Mean nearest-neighbour distance and maximum zone-centre phonon frequency without LO shift for a set of crystals of space group P6/mmm

The table lists 9 crystals of space group P6/mmm. For each one it gives the mean nearest-neighbour distance and maximum zone-centre phonon frequency without LO shift. All values were calculated with PBEsol in VASP 6.6.1.

```
crystal   mean nearest-neighbour distance (Å)  max. phonon at Γ, no LO shift (cm⁻¹)
BaGa2                                  2.8769                                   200
InAu                                   2.8653                                   164
HfAl2                                  2.6930                                   402
SrSi2                                  2.6733                                   417
LaSi2                                  2.6471                                   400
Li3As                                  2.5160                                   505
YH2Cl                                  2.2987                                  1315
KAs4BrO6                               2.0738                                   786
MgB2                                   2.0081                                   692
```

The mean nearest-neighbour distance and the maximum zone-centre phonon frequency without LO shift tend to move in opposite directions. Where the mean nearest-neighbour distance is larger, the maximum zone-centre phonon frequency without LO shift is usually lower. YH2Cl and MgB2 go against the trend. The mean nearest-neighbour distance is 2.2987 Å for YH2Cl and 2.0081 Å for MgB2. But the maximum zone-centre phonon frequency without LO shift is 1315 cm⁻¹ for YH2Cl and 692 cm⁻¹ for MgB2, so it is higher for YH2Cl. BaGa2 has the largest mean nearest-neighbour distance in the table, at 2.8769 Å. MgB2 has the smallest, at 2.0081 Å.